### Density of states near the Fermi level, volume per atom and density for a set of crystals of space group Cmcm

This table covers 8 crystals of space group Cmcm. The columns give density of states near the Fermi level, volume per atom and density, calculated with PBE using VASP. The mean atomic mass is not a result of the calculations. It follows from the formula.

```
crystal   mean atomic mass (u)  DOS within 0.2 eV of the Fermi level (states/eV per atom)  volume per atom (Å³)  density (g/cm³)
CaCuO2                    33.9                                                       0.18                  13.0              4.3
Li2NiAs2                  44.5                                                       0.26                  16.8              4.4
SrCuO2                    45.8                                                       0.18                  14.8              5.1
CaCuTeO                   61.8                                                       0.24                  18.7              5.5
RbHgSe                   121.7                                                       1.16                  36.2              5.6
BaCuO2                    58.2                                                       0.18                  17.2              5.6
ZrNi                      75.0                                                       0.72                  16.8              7.4
Ag                       107.9                                                       0.25                  18.7              9.6
```

The highest density belongs to Ag. The lowest belongs to CaCuO2. The mean atomic mass and the density tend to rise together. RbHgSe and ZrNi go against the tendency. The mean atomic mass is higher for RbHgSe, at 121.7 u against 75.0 u. Its density is still lower, at 5.6 g/cm³ against 7.4 g/cm³. Density equals mean atomic mass divided by volume per atom. For RbHgSe the volume per atom is 36.2 Å³. For ZrNi it is 16.8 Å³. This difference makes RbHgSe less dense than ZrNi, even with its heavier atoms. In the series CaCuO2 4.3 g/cm³, SrCuO2 5.1 g/cm³, BaCuO2 5.6 g/cm³, one element moves down a group. The density rises at each step.